Crystals of space group Cm: formation energy and band gap

This table covers 11 crystals of space group Cm. For each crystal it gives the formation energy and band gap. The values come from calculations with r2SCAN, run in GPAW 26.7.0.

```
crystal,formation energy (eV/atom),band gap (eV)
Al2B3P2N3,-0.64,1.1
ZnCd5S6,-0.84,1.6
TiCu4GeS6,-0.67,0.3
CrW2MoC4,-0.11,0.0
Sc2Ge2Te4S,-0.85,1.0
Pd6Pt2SiGe7,-0.46,0.0
Mg5PbTeSe4S,-1.21,1.8
Al2Co4Si3Ge,-0.38,0.0
In2SiGeO7,-2.14,3.2
Si18GeSn,0.04,0.4
YSc3Al2N6,-1.72,2.7
```

Where the formation energy is higher, the band gap is usually smaller. Compare Si18GeSn with Pd6Pt2SiGe7. The formation energy is higher for Si18GeSn (0.04 eV/atom against -0.46 eV/atom). The band gap is larger for Si18GeSn (0.4 eV against 0.0 eV). This runs against the tendency.